# Computed values for crystals of space group R3m: Fermi velocity, density, density of states near the Fermi level and lattice parameter a

The following table contains the Fermi velocity, density, density of states near the Fermi level and lattice parameter a of 7 crystals of space group R3m. None of the values are measured. They were obtained from calculations with rev-vdW-DF2 in Quantum ESPRESSO.

| crystal | mean Fermi velocity (×10⁵ m/s) | density (g/cm³) | DOS within 0.2 eV of the Fermi level (states/eV per atom) | a (Å) |
|---|---|---|---|---|
| BSbN2 | 4.786 | 6.16 | 0.2 | 2.91 |
| Si2SnC | 9.160 | 4.54 | 0.3 | 3.09 |
| BaRuN2 | 2.734 | 6.54 | 0.5 | 3.43 |
| TaSiSnC | 4.588 | 8.63 | 0.5 | 3.08 |
| NbSiC2 | 2.968 | 4.73 | 0.6 | 3.16 |
| RuPbN2 | 2.362 | 8.80 | 0.6 | 3.27 |
| TaSeS | 2.625 | 7.82 | 0.8 | 3.40 |

The density of states near the Fermi level ranges from 0.2 states/eV per atom for BSbN2 to 0.8 states/eV per atom for TaSeS. Crystals with a higher Fermi velocity tend to have a lower density of states near the Fermi level, although the relation is not strict. A case that does not fit is that of Si2SnC and BSbN2. The Fermi velocity is 9.160 ×10⁵ m/s for Si2SnC and 4.786 ×10⁵ m/s for BSbN2, and the density of states near the Fermi level is 0.3 states/eV per atom and 0.2 states/eV per atom, so the crystal with the higher Fermi velocity here has the higher density of states near the Fermi level.